This table covers 14 crystals of space group P4mm that contain oxygen and gives lattice parameter a, density and minimum direct gap for each. The values come from vdW-DF-C09 calculations run in SIESTA.

```json
[
  {"crystal": "CdPbO2", "a (Å)": 4.18, "density (g/cm³)": 8.74, "minimum direct gap (eV)": 0.8},
  {"crystal": "CdSn5O6", "a (Å)": 3.91, "density (g/cm³)": 6.40, "minimum direct gap (eV)": 0.9},
  {"crystal": "ZnSn5O6", "a (Å)": 3.87, "density (g/cm³)": 6.15, "minimum direct gap (eV)": 1.1},
  {"crystal": "MgSn5O6", "a (Å)": 3.89, "density (g/cm³)": 5.70, "minimum direct gap (eV)": 1.5},
  {"crystal": "MgSnO2", "a (Å)": 3.88, "density (g/cm³)": 4.32, "minimum direct gap (eV)": 1.7},
  {"crystal": "PbTiO3", "a (Å)": 3.91, "density (g/cm³)": 8.21, "minimum direct gap (eV)": 1.8},
  {"crystal": "HfTiPb2O6", "a (Å)": 4.02, "density (g/cm³)": 9.24, "minimum direct gap (eV)": 1.9},
  {"crystal": "MgPbO2", "a (Å)": 3.99, "density (g/cm³)": 6.47, "minimum direct gap (eV)": 2.0},
  {"crystal": "K2TaNbO6", "a (Å)": 3.99, "density (g/cm³)": 5.85, "minimum direct gap (eV)": 2.1},
  {"crystal": "BaTiO3", "a (Å)": 3.97, "density (g/cm³)": 6.07, "minimum direct gap (eV)": 2.2},
  {"crystal": "TiSnPb2O6", "a (Å)": 4.00, "density (g/cm³)": 8.45, "minimum direct gap (eV)": 2.2},
  {"crystal": "ZrHfPb2O6", "a (Å)": 5.84, "density (g/cm³)": 9.06, "minimum direct gap (eV)": 2.3},
  {"crystal": "ZrSnPb2O6", "a (Å)": 5.83, "density (g/cm³)": 8.38, "minimum direct gap (eV)": 2.4},
  {"crystal": "MgTiO3", "a (Å)": 3.69, "density (g/cm³)": 3.31, "minimum direct gap (eV)": 3.2}
]
```

- Sort the rows by density, and the lattice parameter a mostly rises along with it.
- CdSn5O6 breaks the tendency. With 6.40 g/cm³, its density is higher than the 5.85 g/cm³ of K2TaNbO6. Its lattice parameter a of 3.91 Å is smaller than the 3.99 Å of K2TaNbO6.
- The crystals that contain lead, 7 of them, have a mean lattice parameter a of 4.54 Å. For those that do not, it is 3.89 Å.